The table lists the mean nearest-neighbour distance and formation energy of 19 crystals that contain arsenic. All values were calculated with SevenNet-l3i5 in SevenNet 0.13.0.

```
crystal         structure  mean nearest-neighbour distance (Å)  formation energy (eV/atom)
In3AsP2             I-4m2                               2.6020                      -0.230
GaInSbAs              R3m                               2.6625                      -0.149
In4As3P              Cmmm                               2.8187                      -0.049
Li2Au2Sn2Sb3As       Fmm2                               2.6854                      -0.219
Al3AsP2              P3m1                               2.3910                      -0.596
BaAs2              P6/mmm                               3.0142                      -0.725
Ni4SbAsP2S4            P1                               2.2623                      -0.344
Ga5As3P2              R3m                               2.4184                      -0.372
AlGa2SbAs2          I-4m2                               2.5327                      -0.310
InPt5As            P4/mmm                               2.6407                      -0.360
Al2AsP               R-3m                               2.5545                      -0.283
Ga5SbAs3P             R3m                               2.4684                      -0.297
In3BiAs3P            Amm2                               2.6814                      -0.071
B5As4P                R3m                               2.0503                      -0.107
AlBBiAs              P3m1                               2.3019                       0.269
Au5As                 R32                               2.9423                       0.125
Na3AsSe4          P-42_1c                               2.6169                      -0.718
Y4SbAsS3            P-6m2                               2.8141                      -1.505
BaZn2As2           I4/mmm                               2.7803                      -0.666
```

Knowing the formation energy of a crystal here gave no clear indication of its mean nearest-neighbour distance. The formation energy was highest for AlBBiAs and lowest for Y4SbAsS3, with values of 0.269 eV/atom and -1.505 eV/atom.